The volume per atom, density and formation energy of crystals that contain antimony from calculation

Below are the volume per atom, density and formation energy of 10 crystals that contain antimony, obtained from LDA calculations in SIESTA 5.4.2. The mean atomic mass is independent of the calculations, being determined by the formula.

<table>
<tr><th>crystal</th><th>structure</th><th>volume per atom (Å³)</th><th>density (g/cm³)</th><th>mean atomic mass (u)</th><th>formation energy (eV/atom)</th></tr>
<tr><td>SnSb2Te4</td><td>R-3m</td><td>31.404</td><td>6.59</td><td>124.7</td><td>-0.1767</td></tr>
<tr><td>In5Sb4P</td><td>R3m</td><td>32.128</td><td>5.64</td><td>109.2</td><td>-0.0738</td></tr>
<tr><td>Ge2SbAsTe5</td><td>P3m1</td><td>27.407</td><td>6.60</td><td>108.9</td><td>-0.0919</td></tr>
<tr><td>AlIn2Sb3</td><td>C222_1</td><td>31.927</td><td>5.39</td><td>103.7</td><td>-0.1106</td></tr>
<tr><td>LiZr4CuSb6</td><td>I-42m</td><td>21.519</td><td>7.50</td><td>97.2</td><td>-0.5371</td></tr>
<tr><td>HfVAl2Sb2</td><td>F222</td><td>18.139</td><td>8.04</td><td>87.8</td><td>-0.1556</td></tr>
<tr><td>Ga2SbAs</td><td>P3m1</td><td>25.313</td><td>5.51</td><td>84.0</td><td>-0.1802</td></tr>
<tr><td>Cu2SbBr</td><td>P3m1</td><td>22.587</td><td>6.04</td><td>82.2</td><td>0.0291</td></tr>
<tr><td>TaSbC2</td><td>P3m1</td><td>16.823</td><td>8.06</td><td>81.7</td><td>0.7007</td></tr>
<tr><td>Ni4CuAgSnSb</td><td>I-4m2</td><td>13.286</td><td>10.10</td><td>80.8</td><td>-0.0382</td></tr>
</table>

Ni4CuAgSnSb has the highest density in the table, at 10.10 g/cm³, and AlIn2Sb3 the lowest, at 5.39 g/cm³. Crystals with a higher density tend to have a smaller volume per atom. The trend does not hold for SnSb2Te4 relative to Ga2SbAs. The density is higher for SnSb2Te4 (6.59 g/cm³) than for Ga2SbAs (5.51 g/cm³), while the volume per atom is larger for SnSb2Te4 (31.404 Å³) than for Ga2SbAs (25.313 Å³). Density is mean atomic mass divided by volume per atom, so the heavier atoms of SnSb2Te4 (124.7 u on average, against 84.0 u for Ga2SbAs) make it denser than Ga2SbAs even though each of its atoms occupies more volume. Ge2SbAsTe5 and Cu2SbBr also break the trend: the density of Ge2SbAsTe5 is higher, at 6.60 g/cm³ compared with 6.04 g/cm³, yet its volume per atom is larger, at 27.407 Å³ compared with 22.587 Å³. Ge2SbAsTe5 is denser than Cu2SbBr despite its larger volume per atom, because its atoms are heavier on average, with a mean atomic mass of 108.9 u against 82.2 u. Since density is mean atomic mass divided by volume per atom, this accounts for the difference.